Calculated values: effective hole mass, elastic constant C12 and Young's modulus of crystals that contain thallium

We calculated the effective hole mass, elastic constant C12 and Young's modulus of 10 crystals that contain thallium with PBE in CP2K 2026.2. The table collects the results.

<table>
<tr><th>crystal</th><th>structure</th><th>hole mass (mₑ)</th><th>C12 (GPa)</th><th>Young's modulus (GPa)</th></tr>
<tr><td>TlPbI3</td><td>cubic perovskite</td><td>0.129</td><td>4.2</td><td>15.2</td></tr>
<tr><td>KTlBr2</td><td>P-3m1</td><td>1.202</td><td>11.2</td><td>16.7</td></tr>
<tr><td>KTlI2</td><td>P-3m1</td><td>1.248</td><td>9.4</td><td>13.8</td></tr>
<tr><td>Tl3I2Br</td><td>P-6m2</td><td>0.397</td><td>11.1</td><td>13.9</td></tr>
<tr><td>Tl3BrCl2</td><td>P-6m2</td><td>0.468</td><td>13.4</td><td>14.3</td></tr>
<tr><td>KTlCl2</td><td>P-3m1</td><td>1.347</td><td>12.6</td><td>19.5</td></tr>
<tr><td>CsTlBrCl</td><td>P4mm</td><td>0.632</td><td>12.1</td><td>12.3</td></tr>
<tr><td>MgTlH3</td><td>cubic perovskite</td><td>0.437</td><td>24.4</td><td>67.8</td></tr>
<tr><td>Tl2ICl</td><td>P4/mmm</td><td>0.350</td><td>16.3</td><td>17.0</td></tr>
<tr><td>TlI</td><td>CsCl type</td><td>0.629</td><td>9.2</td><td>17.8</td></tr>
</table>

The effective hole mass ranges from 0.129 mₑ for TlPbI3 to 1.347 mₑ for KTlCl2. In this set, the effective hole mass does not follow the Young's modulus in any clear way. For KTlCl2 1.347 mₑ, KTlBr2 1.202 mₑ, KTlI2 1.248 mₑ, where only one element changes down a group, the effective hole mass rises at some steps and falls at others.